The table below lists the calculated density of states near the Fermi level and Fermi velocity of 12 crystals of space group R3m that contain carbon, obtained with LAK in VASP 6.6.1. All geometries come from an earlier relaxation with r2SCAN. Only the mean atomic mass was obtained without calculation, simply from the formula.

| crystal | DOS within 0.2 eV of the Fermi level (states/eV per atom) | mean atomic mass (u) | mean Fermi velocity (×10⁵ m/s) |
|---|---|---|---|
| HfTaSiC | 0.6 | 100 | 4.45 |
| TaMoSiC | 0.8 | 79 | 4.01 |
| HfMoSiC | 0.3 | 79 | 3.73 |
| HfMoCN | 0.4 | 75 | 5.37 |
| WGeC2 | 0.3 | 70 | 4.29 |
| VWC2 | 0.6 | 65 | 4.13 |
| WSiC2 | 0.4 | 59 | 3.53 |
| NbMoSiC | 0.8 | 57 | 3.68 |
| ZrMoSiC | 0.3 | 57 | 3.11 |
| TiMoSiC | 0.7 | 46 | 3.64 |
| NbSiC2 | 0.4 | 36 | 3.42 |
| TiCrSiC | 0.9 | 35 | 2.47 |

Reading down the column, HfMoCN has the highest Fermi velocity, 5.37 ×10⁵ m/s, and TiCrSiC the lowest, 2.47 ×10⁵ m/s. As a rule, though not without exceptions, a higher Fermi velocity goes together with a higher mean atomic mass in this table.

Against the tendency, WGeC2 combines a higher Fermi velocity than HfMoSiC (4.29 ×10⁵ m/s against 3.73 ×10⁵ m/s) with a mean atomic mass that is lower (70 u against 79 u). Along TiMoSiC 3.64 ×10⁵ m/s, ZrMoSiC 3.11 ×10⁵ m/s, HfMoSiC 3.73 ×10⁵ m/s, where one element moves down its group, the Fermi velocity does not change steadily in one direction. The 9 crystals that contain silicon have a mean Fermi velocity of 3.56 ×10⁵ m/s. The others average 4.60 ×10⁵ m/s.